Table: mean nearest-neighbour distance and minimum optical phonon frequency for crystals that contain bismuth

The table below lists the mean nearest-neighbour distance and minimum optical phonon frequency of 9 crystals that contain bismuth, all calculated with CHGNet 0.3.0 in the chgnet package.

```
crystal    structure  mean nearest-neighbour distance (Å)  min. optical phonon at Γ (cm⁻¹)
Mn2BiAsO6         R3                                 1.95                           -298.7
Fe2RuBiO6         R3                                 2.06                             69.9
AlCoBi2O6     P4/mmm                                 2.06                           -189.0
Sc2TiBiO6         R3                                 2.07                             92.8
AlTlBi2O6     P4/mmm                                 2.09                           -307.0
MnFeBi2O6     P4/mmm                                 2.11                           -241.6
VRuBi2O6      P4/mmm                                 2.12                           -225.4
La2TiBiO6         R3                                 2.14                             83.7
PdBi       NiAs type                                 2.88                             26.2
```

We see no clear connection between the mean nearest-neighbour distance and the minimum optical phonon frequency here. Sc2TiBiO6 comes out with the highest minimum optical phonon frequency, at 92.8 cm⁻¹, while AlTlBi2O6 has the lowest minimum optical phonon frequency, at -307.0 cm⁻¹. Fe2RuBiO6 and AlTlBi2O6 are a good example that a similar mean nearest-neighbour distance does not mean a similar minimum optical phonon frequency: 2.06 Å and 2.09 Å, but 69.9 cm⁻¹ and -307.0 cm⁻¹.

A negative value in the phonon table marks an imaginary frequency, which means the structure is not stable in this form.